Below are 10 films that contain silicon with their minimum direct gap, ionisation energy and electron affinity. We computed them with r2SCAN, using VASP. The relaxed structures come from PBE.

\begin{tabular}{lrrrrr}
\hline
crystal & crystal structure & film & minimum direct gap (eV) & ionisation energy (eV) & electron affinity (eV) \\
\hline
K2SiF6(110) & Fm-3m & 5.8 Å & 7.8 & 8.74 & 0.9 \\
SiC(110) & zinc blende & 14.0 Å, H-capped & 2.1 & 5.26 & 3.2 \\
SiGe(110) & zinc blende & 9.9 Å, H-capped & 1.4 & 4.70 & 3.3 \\
SiGe5(100) & Imm2 & 8.1 Å, H-capped & 1.5 & 4.69 & 3.4 \\
Si3Sn(11-20) & R3m & 12.2 Å, H-capped & 1.1 & 4.68 & 3.6 \\
SiO2(100) & rutile & 10.6 Å & 5.3 & 9.07 & 3.7 \\
SiGeO4(001) & P2\_1/c & 4.7 Å & 4.8 & 8.53 & 3.8 \\
SiS2(110) & I-42d & 12.0 Å & 2.8 & 7.06 & 4.3 \\
Si2C(100) & Imm2 & 9.7 Å & 0.9 & 5.56 & 4.9 \\
Si3GeC2(100) & Imm2 & 8.1 Å & 0.5 & 5.36 & 5.0 \\
\hline
\end{tabular}

Crystals with a higher ionisation energy mostly have a larger minimum direct gap as well. Compare Si2C(100) and SiGe5(100). Si2C(100) has a higher ionisation energy (5.56 eV, against 4.69 eV for SiGe5(100)), but a smaller minimum direct gap (0.9 eV, against 1.5 eV). In minimum direct gap, Si3GeC2(100) sits at the bottom with 0.5 eV. K2SiF6(110) sits at the top with 7.8 eV.